### Calculated net spin moments per atom of crystals of space group P3m1

For 8 crystals of space group P3m1, the net spin moments per atom were calculated with WC using GPAW, and the results are given below. All calculations use crystal structures relaxed previously with PBEsol. No calculation is needed for the mean atomic mass, which follows from the formula.

```
crystal      mean atomic mass (u)  net moment per atom (μB)
Co2Ni2SiGe                     56                       0.0
ZrHfCrN3                       61                       0.0
LaCeO3                         65                       0.2
TiNb3Co8                       67                       0.2
Fe2Co5Pd3                      73                       1.4
CoRhRu                         88                       0.4
Mn3HgTe2SeS                    91                       1.8
InCoNi2Bi                     100                       0.4
```

Where the mean atomic mass is higher, the net spin moment per atom is mostly larger too. The tendency does not hold for InCoNi2Bi and Fe2Co5Pd3. Although the mean atomic mass of InCoNi2Bi, 100 u, is higher than that of Fe2Co5Pd3, 73 u, its net spin moment per atom of 0.4 μB is smaller than the 1.4 μB of Fe2Co5Pd3.